# Table of volume per atom and density of states near the Fermi level for crystals of space group Cm that contain nitrogen

The table below lists the volume per atom and density of states near the Fermi level of 16 crystals of space group Cm that contain nitrogen, calculated with PBE in VASP 6.6.1.

```
crystal     volume per atom (Å³)  DOS within 0.2 eV of the Fermi level (states/eV per atom)
GaIn2SbN4                   15.5                                                      0.104
Ga4AsN3                     14.4                                                      0.084
ZrTaNb2N4                   11.3                                                      0.368
Ga5AsP3N                    19.3                                                      0.009
Cr2WMoN4                     9.2                                                      0.634
ZrTi2V2N5                    9.9                                                      0.618
Nb5VN3                      13.1                                                      0.455
Hf3NbC2N2                   11.8                                                      0.306
Nb2VN3                      10.2                                                      0.152
HfTi3VN5                     9.9                                                      0.425
Ta5VN3                      13.0                                                      0.417
ZrTi2Nb2N5                  10.6                                                      0.402
HfWN                        13.6                                                      0.326
AlGa4Sb4N                   25.5                                                      0.095
TaNb2CN2                    11.1                                                      0.455
ZrNb2MoN4                   11.1                                                      0.322
```

Crystals with a larger volume per atom tend to have a lower density of states near the Fermi level. Nb5VN3 and Nb2VN3 go against this tendency. The volume per atom is 13.1 Å³ for Nb5VN3 and 10.2 Å³ for Nb2VN3, so it is larger for Nb5VN3, but the density of states near the Fermi level of Nb5VN3 is higher: 0.455 states/eV per atom compared with 0.152 states/eV per atom. The 4 crystals that contain gallium have a mean density of states near the Fermi level of 0.073 states/eV per atom, the others one of 0.407 states/eV per atom.